Computed elastic constant C44, elastic constant C33 and transverse speed of sound of crystals of three elements

For 9 crystals of three elements, the table gives the elastic constant C44, elastic constant C33 and transverse speed of sound that UPET 0.3.1 yields at the PET-OMAD-S+D3(BJ) level.

```json
[
  {"crystal": "LuInN2", "structure": "I4_1/amd", "C44 (GPa)": 150, "C33 (GPa)": 364, "transverse speed of sound (km/s)": 3.4},
  {"crystal": "Zn6SeS5", "structure": "P-4m2", "C44 (GPa)": 45, "C33 (GPa)": 104, "transverse speed of sound (km/s)": 2.7},
  {"crystal": "AlIn2As3", "structure": "P3m1", "C44 (GPa)": 24, "C33 (GPa)": 116, "transverse speed of sound (km/s)": 2.3},
  {"crystal": "Ga2AsP", "structure": "P-4m2", "C44 (GPa)": 53, "C33 (GPa)": 111, "transverse speed of sound (km/s)": 2.8},
  {"crystal": "SiGe5N8", "structure": "I-4", "C44 (GPa)": 153, "C33 (GPa)": 281, "transverse speed of sound (km/s)": 4.3},
  {"crystal": "Al2SbAs", "structure": "P-4m2", "C44 (GPa)": 43, "C33 (GPa)": 92, "transverse speed of sound (km/s)": 2.8},
  {"crystal": "AlIn2Sb3", "structure": "P3m1", "C44 (GPa)": 20, "C33 (GPa)": 88, "transverse speed of sound (km/s)": 2.0},
  {"crystal": "K2BaS2", "structure": "P-3m1", "C44 (GPa)": 17, "C33 (GPa)": 36, "transverse speed of sound (km/s)": 2.1},
  {"crystal": "Zn3Te2Se", "structure": "P3m1", "C44 (GPa)": 20, "C33 (GPa)": 117, "transverse speed of sound (km/s)": 2.1}
]
```

Where the transverse speed of sound is higher, the elastic constant C44 is usually higher too. An exception is K2BaS2, whose transverse speed of sound of 2.1 km/s is higher than that of AlIn2Sb3 (2.0 km/s), while its elastic constant C44, 17 GPa, is lower than that of AlIn2Sb3, 20 GPa.